Table of ionisation energy, electron affinity and band gap for a set of films with (110) faces

This table brings together the ionisation energy, electron affinity and band gap of 8 films with (110) faces. The numbers come from calculations with LDA in GPAW. The geometries used here come from an earlier relaxation with PBEsol.

| crystal | crystal structure | film | ionisation energy (eV) | electron affinity (eV) | band gap (eV) |
|---|---|---|---|---|---|
| CdSe(110) | zinc blende | 10.8 Å | 5.850 | 4.77 | 1.084 |
| SiO2(110) | C222_1 | 4.4 Å | 8.370 | 2.44 | 5.930 |
| Ga2SbAs(110) | – | 9 Å, As at the surface | 4.933 | 4.39 | 0.539 |
| Hg5Te3Se2(110) | – | 12 Å, Se at the surface | 5.276 | 5.06 | 0.220 |
| Ga2BiSb(110) | – | 9 Å, Bi at the surface | 4.314 | 4.07 | 0.244 |
| ZnS(110) | zinc blende | 9.5 Å | 6.267 | 3.93 | 2.338 |
| Si(110) | Ia-3 | 9.3 Å, H-capped | 4.612 | 4.21 | 0.401 |
| Ge2SnPb3Te6(110) | – | 10 Å, Ge at the surface | 4.802 | 4.42 | 0.381 |

The band gap spans from 0.220 eV for Hg5Te3Se2(110) up to 5.930 eV for SiO2(110). Crystals with a larger band gap mostly have a higher ionisation energy as well, though the trend is not strict. Not every crystal fits, though. Si(110) has a band gap of 0.401 eV against 0.220 eV for Hg5Te3Se2(110), but its ionisation energy, at 4.612 eV, is lower than the 5.276 eV of Hg5Te3Se2(110).